For 13 films with (11-20) faces, the electron affinity, ionisation energy and surface energy listed here were calculated with PBE, using CP2K.

```
crystal           crystal structure    film  electron affinity (eV)  ionisation energy (eV)  surface energy (J/m²)
Cs2HF(11-20)                   R-3m   6.6 Å                   0.958                     3.3                  0.324
MgZnO2(11-20)                  R-3m   6.1 Å                   4.012                     5.0                  1.732
RbKGeF6(11-20)                 P3m1  11.7 Å                   2.571                     7.8                  0.303
Si2GeSnC2(11-20)               P3m1   7.1 Å                   4.279                     4.4                  0.870
YCuO2(11-20)                   R-3m   7.0 Å                   1.957                     4.1                  0.905
Zn2TeSe(11-20)                 P3m1   8.4 Å                   3.688                     5.5                  0.180
InCuSe2(11-20)                  R3m   4.2 Å                   4.170                     5.3                  0.215
AlInCdO4(11-20)                 R3m   5.0 Å                   4.753                     5.6                  0.915
GeSnTeSe(11-20)                 R3m   8.5 Å                   3.992                     4.8                  0.206
HgZnTe2(11-20)                 P3m1   9.0 Å                   4.039                     5.2                  0.098
Al2SbAs(11-20)                  R3m   6.3 Å                   5.019                     5.1                  0.613
MnCdPI(11-20)                  P3m1   3.9 Å                   4.095                     4.7                  0.108
K2BrCl(11-20)                  R-3m   9.2 Å                   1.707                     5.7                  0.233
```

Across these crystals, the ionisation energy does not follow the surface energy in any evident way.